## Table of maximum zone-centre phonon frequency without LO shift and elastic constant C12 for crystals that contain titanium

Using UPET with PET-OMat-S, we calculated the maximum zone-centre phonon frequency without LO shift and elastic constant C12 of 11 crystals that contain titanium. The table summarises these values.

| crystal | max. phonon at Γ, no LO shift (cm⁻¹) | C12 (GPa) |
|---|---|---|
| Ti2AlNi2Sb (R3m) | 317.29 | 68.05 |
| TiCu (R-3m) | 242.88 | 87.73 |
| ZrHf4TiSi2O16 (P-4m2) | 983.12 | 95.77 |
| Ti2AlCu (I4/mmm) | 355.02 | 95.90 |
| TiCo8Mo3 (P3m1) | 384.71 | 116.82 |
| TiV3Cr8 (P-4m2) | 453.80 | 145.49 |
| Ti3W3SiGe2 (P-62m) | 468.93 | 146.85 |
| TiTaCo6 (P-6m2) | 269.93 | 164.82 |
| Ti2NbCN2 (I4/mmm) | 615.59 | 200.47 |
| Hf2TiVN4 (P4mm) | 648.19 | 206.05 |
| ZrHfTi2Re8 (P3m1) | 259.83 | 223.08 |

The maximum zone-centre phonon frequency without LO shift does not follow the elastic constant C12 in any clear way across this table. Among these crystals, ZrHf4TiSi2O16 has the highest maximum zone-centre phonon frequency without LO shift, at 983.12 cm⁻¹, and TiCu the lowest maximum zone-centre phonon frequency without LO shift, at 242.88 cm⁻¹.